Here we look at 6 crystals that contain indium. For each one the table gives density of states near the Fermi level, Fermi velocity, density and mean nearest-neighbour distance, calculated with PBE+SOC using VASP.

| crystal | structure | DOS within 0.2 eV of the Fermi level (states/eV per atom) | mean Fermi velocity (×10⁵ m/s) | density (g/cm³) | mean nearest-neighbour distance (Å) |
|---|---|---|---|---|---|
| Al3In | Cu3Au type | 0.5 | 12.2 | 4.23 | 3.0059 |
| In2Pt | antifluorite | 0.4 | 10.3 | 10.41 | 2.8020 |
| In2Au | antifluorite | 0.4 | 11.1 | 9.54 | 2.8894 |
| InAu3 | Cu3Au type | 0.3 | 11.4 | 15.58 | 2.9848 |
| InAg3 | Cu3Au type | 0.3 | 12.2 | 9.60 | 2.9929 |
| InCu3 | Cu3Au type | 0.3 | 11.4 | 8.78 | 2.7332 |

The largest mean nearest-neighbour distance in this set belongs to Al3In, and the smallest mean nearest-neighbour distance belongs to InCu3. Their values are 3.0059 Å and 2.7332 Å. For most crystals here, the mean nearest-neighbour distance and the Fermi velocity change in the same direction. A larger mean nearest-neighbour distance usually comes with a higher Fermi velocity.

Not every pair fits. Compare In2Au (mean nearest-neighbour distance 2.8894 Å, Fermi velocity 11.1 ×10⁵ m/s) with InCu3 (mean nearest-neighbour distance 2.7332 Å, Fermi velocity 11.4 ×10⁵ m/s). The mean nearest-neighbour distance is larger for In2Au, and yet the Fermi velocity is lower. Down the group, the mean nearest-neighbour distance changes without a consistent direction: InCu3 2.7332 Å, InAg3 2.9929 Å, InAu3 2.9848 Å.